**Computed electron affinity, band gap and ionisation energy for single layers**

The following table gives the electron affinity, band gap and ionisation energy for 9 single layers. Every entry is the result of a rev-vdW-DF2 calculation performed with VASP 6.6.1. I did not relax the structures with the method used for the properties but beforehand, with PBEsol.

```json
[
  {"crystal": "SiP", "electron affinity (eV)": 4.1, "band gap (eV)": 1.89, "ionisation energy (eV)": 5.955},
  {"crystal": "GeP", "electron affinity (eV)": 4.1, "band gap (eV)": 1.65, "ionisation energy (eV)": 5.785},
  {"crystal": "WMoSe4", "electron affinity (eV)": 3.9, "band gap (eV)": 1.55, "ionisation energy (eV)": 5.434},
  {"crystal": "NbReMo2S8", "electron affinity (eV)": 4.6, "band gap (eV)": 1.19, "ionisation energy (eV)": 5.819},
  {"crystal": "ScInSb4Se8Br2", "electron affinity (eV)": 4.5, "band gap (eV)": 1.12, "ionisation energy (eV)": 5.614},
  {"crystal": "ScSb2Se4Br", "electron affinity (eV)": 4.5, "band gap (eV)": 0.84, "ionisation energy (eV)": 5.369},
  {"crystal": "PbP", "electron affinity (eV)": 4.9, "band gap (eV)": 0.57, "ionisation energy (eV)": 5.472},
  {"crystal": "TiSn2S6", "electron affinity (eV)": 6.0, "band gap (eV)": 0.55, "ionisation energy (eV)": 6.523},
  {"crystal": "CrBrO", "electron affinity (eV)": 4.9, "band gap (eV)": 0.51, "ionisation energy (eV)": 5.366}
]
```

No crystal in the table exceeds TiSn2S6 in electron affinity (6.0 eV), and none falls below WMoSe4 (3.9 eV). Looking down the table, I see that the crystals with a larger band gap mostly show a smaller electron affinity. I note an exception in SiP and WMoSe4. Although SiP has a larger band gap (1.89 eV) than WMoSe4 (1.55 eV), its electron affinity of 4.1 eV is larger than the 3.9 eV found for WMoSe4.